**Substitution energy and change in volume per atom of point defects in crystals that contain molybdenum**

For 8 point defects in crystals that contain molybdenum the table gives substitution energy and change in volume per atom. The numbers were calculated with r2SCAN+rVV10, run in the unnamed code.

| crystal | crystal structure | defect | substitution energy (eV) | change in volume (%) |
|---|---|---|---|---|
| W3MoTe4Se4 | Pm | Cl-doped, cell of 24 atoms | -0.825 | -1.76 |
| RhMo | R-3m | Pt-doped, −1% biaxial strain in the (0001) plane, cell of 32 atoms | -0.279 | 0.18 |
| Al5Mo | R-3c | As-doped, cell of 48 atoms | 1.198 | 0.27 |
| MoSeS | P-6m2 | P-doped, cell of 24 atoms | 1.417 | -1.27 |
| WMoTe4 | P-6m2 | Bi-doped, cell of 24 atoms | 1.671 | 0.23 |
| WMo3Te4S4 | P3m1 | Fe-doped, cell of 36 atoms | 2.426 | 0.21 |
| MoTe2 | P6_3/mmc | Bi-doped, cell of 24 atoms | 3.433 | 5.18 |
| MoSe2 | P6_3/mmc | Cu-doped, cell of 24 atoms | 4.569 | 0.77 |

The substitution energy spans from Cl-doped W3MoTe4Se4, at -0.825 eV, to Cu-doped MoSe2, at 4.569 eV. Crystals with a larger change in volume per atom tend to have a higher substitution energy as well, though not in every case. Take As-doped Al5Mo and Fe-doped WMo3Te4S4: the change in volume per atom is larger for As-doped Al5Mo (0.27 % against 0.21 %), but the substitution energy is lower (1.198 eV against 2.426 eV).

These are neutral defects. The energies assume that atoms are exchanged with the pure elements.